**Table of lattice parameter a and maximum zone-centre phonon frequency without LO shift for crystals of space group R3**

Here is what I got for 11 crystals of space group R3. The table lists their lattice parameter a and maximum zone-centre phonon frequency without LO shift, all calculated with PBE in CP2K.

```
crystal,a (Å),"max. phonon at Γ, no LO shift (cm⁻¹)"
HfZn2GeO6,5.2029,717.35
Ti2AlCuO6,5.0595,696.88
ScAl2GaO6,5.0353,669.23
Al2GaInO6,5.1006,659.20
AlGaIn2O6,5.2859,627.36
Lu3GaO6,5.5339,597.69
ScInO3,5.5105,589.19
Y3GaO6,5.6367,588.72
MgCdSn2O6,5.4959,569.20
Co3IrSi4,6.3953,423.97
CoNi3Sn4,7.2668,189.55
```

HfZn2GeO6 has the highest maximum zone-centre phonon frequency without LO shift in the table at 717.35 cm⁻¹, and CoNi3Sn4 has the lowest maximum zone-centre phonon frequency without LO shift at 189.55 cm⁻¹. In general, the lattice parameter a goes down as the maximum zone-centre phonon frequency without LO shift goes up. Where the maximum zone-centre phonon frequency without LO shift is higher, the lattice parameter a tends to be smaller. I'd point to HfZn2GeO6 and ScAl2GaO6 as one exception. The maximum zone-centre phonon frequency without LO shift is 717.35 cm⁻¹ for HfZn2GeO6 and 669.23 cm⁻¹ for ScAl2GaO6, while the lattice parameter a is 5.2029 Å for HfZn2GeO6 and 5.0353 Å for ScAl2GaO6, so the lattice parameter a of HfZn2GeO6 is larger despite its higher maximum zone-centre phonon frequency without LO shift. Taking only the 4 crystals that contain aluminium, the average maximum zone-centre phonon frequency without LO shift is 663.17 cm⁻¹. The remaining crystals average 525.10 cm⁻¹.